Calculations with PBE+D3(BJ), performed in GPAW, provide the density of states near the Fermi level and work function of the 6 films with (111) faces tabulated below. The crystal structures had been relaxed with PBEsol beforehand.

```
crystal       crystal structure                    film  DOS within 0.2 eV of the Fermi level (states/eV per atom)  work function (eV)
Au(111)                     fcc                  18.8 Å                                                      0.290                 5.2
LiCd(111)                     –  8 Å, Cd at the surface                                                      0.426                 4.0
In2Au(111)         antifluorite                   7.5 Å                                                      0.433                 3.9
Li2InCd(111)                  –  8 Å, In at the surface                                                      0.433                 4.2
Mg3Cd(111)           Cu3Au type                  12.7 Å                                                      0.465                 3.9
Li2ZnCd(111)                  –  8 Å, Zn at the surface                                                      0.473                 2.7
```

As a rule, though not without exceptions, a larger work function is accompanied by a lower density of states near the Fermi level. A counterexample is provided by Li2InCd(111) and LiCd(111). The former has the larger work function, 4.2 eV as opposed to 4.0 eV, but the higher density of states near the Fermi level, 0.433 states/eV per atom as opposed to 0.426 states/eV per atom. Among the entries, Au(111) has the largest work function, at 5.2 eV, and Li2ZnCd(111) has the smallest work function, at 2.7 eV. For the rest of the table the mean work function is 4.3 eV, whereas for the 3 crystals that contain lithium it is 3.6 eV.